## Outward shift of the neighbours, density of states near the Fermi level and maximum shift of a host atom of silver vacancies in crystals that contain silver

Here 11 silver vacancies in crystals that contain silver are set side by side by their outward shift of the neighbours, density of states near the Fermi level and maximum shift of a host atom. Every value was computed with PBE using VASP.

| crystal | crystal structure | defect | mean outward shift of neighbours (Å) | DOS within 0.4 eV of the Fermi level (states/eV per atom) | max. shift of a host atom (Å) |
|---|---|---|---|---|---|
| Ag5Pb2O6 | P-31m | Ag vacancy (6-fold site), cell of 25 atoms | 0.1 | 0.095 | 0.12 |
| MgAlAg2 | Heusler | Ag vacancy, cell of 31 atoms | -0.1 | 0.247 | 0.20 |
| ZnAg3 | Cmmm | Ag vacancy (next to 10 Ag and 2 Zn), cell of 31 atoms | 0.0 | 0.271 | 0.06 |
| LiAlAg2 | Heusler | Ag vacancy, cell of 31 atoms | -0.1 | 0.297 | 0.15 |
| MgAgSb | P4/nmm | Ag vacancy, cell of 23 atoms | 0.0 | 0.308 | 0.14 |
| AlCu2Ag | P3m1 | Ag vacancy, cell of 35 atoms | 0.0 | 0.329 | 0.06 |
| AlAg3 | Cu3Au type | Ag vacancy, cell of 31 atoms | -0.1 | 0.333 | 0.08 |
| AlAg | R-3m | Ag vacancy, cell of 31 atoms | 0.0 | 0.351 | 0.05 |
| SrAg2 | Imma | Ag vacancy, cell of 23 atoms | 0.0 | 0.406 | 0.12 |
| Ag2O | CdI2 type | Ag vacancy, cell of 26 atoms | 0.2 | 0.619 | 0.15 |
| AgW3 | P2/m | Ag vacancy, cell of 23 atoms | -0.1 | 0.694 | 0.21 |

The density of states near the Fermi level spans a range from 0.095 states/eV per atom for the Ag vacancy in Ag5Pb2O6 up to 0.694 states/eV per atom for the Ag vacancy in AgW3. No consistent relation between the density of states near the Fermi level and the maximum shift of a host atom emerges from these values.